## Crystals that contain aluminium compared by bulk modulus, formation energy and volume per atom

For 13 crystals that contain aluminium, the bulk modulus, formation energy and volume per atom given here were calculated with PET-MAD-S 1.6, using UPET 0.3.1.

| crystal | structure | bulk modulus (GPa) | formation energy (eV/atom) | volume per atom (Å³) |
|---|---|---|---|---|
| ScAl2GaN4 | R3m | 238.5 | −1.3006 | 9.293 |
| Al3GaP4 | P-43m | 79.6 | −0.6821 | 20.461 |
| LiAl2AgTe4 | I-4 | 36.5 | −0.6668 | 30.241 |
| ZrHf5Al2N2 | Cm | 131.2 | −1.0517 | 16.765 |
| Al4Cd2Se5S3 | Cm | 77.5 | −1.0056 | 21.529 |
| Al2In4SbP5 | Cm | 63.7 | −0.3808 | 25.229 |
| Al2CS | R-3m | 141.6 | −0.5163 | 11.932 |
| Li2ZnAl | Heusler | 38.6 | −0.1035 | 14.671 |
| Al2InSbAs4 | Pm | 49.6 | −0.2574 | 26.516 |
| AlIn2AsP2 | Cm | 65.7 | −0.4713 | 24.652 |
| AlGa2InSb4 | P3m1 | 47.2 | −0.2172 | 30.546 |
| ScAl4InN6 | P3m1 | 178.9 | −1.3453 | 11.887 |
| Al2InBi3 | P3m1 | 42.2 | −0.0197 | 34.245 |

Taken as a whole, the data suggest that a higher bulk modulus is usually accompanied by a lower formation energy. Al2InSbAs4 and LiAl2AgTe4 illustrate that the relation is not strict: Al2InSbAs4 has the higher bulk modulus of the two (49.6 GPa against 36.5 GPa), yet the higher formation energy (−0.2574 eV/atom against −0.6668 eV/atom). Al2CS is a further exception when compared with Al4Cd2Se5S3. Its bulk modulus is higher (141.6 GPa, compared with 77.5 GPa for Al4Cd2Se5S3), whereas its formation energy is higher (−0.5163 eV/atom, compared with −1.0056 eV/atom). Of the crystals listed, 3 contain nitrogen. Their bulk modulus averages 182.9 GPa, while the remaining crystals average 64.2 GPa. The calculations do not show that every one of these crystals can be produced, and a number of them are purely hypothetical.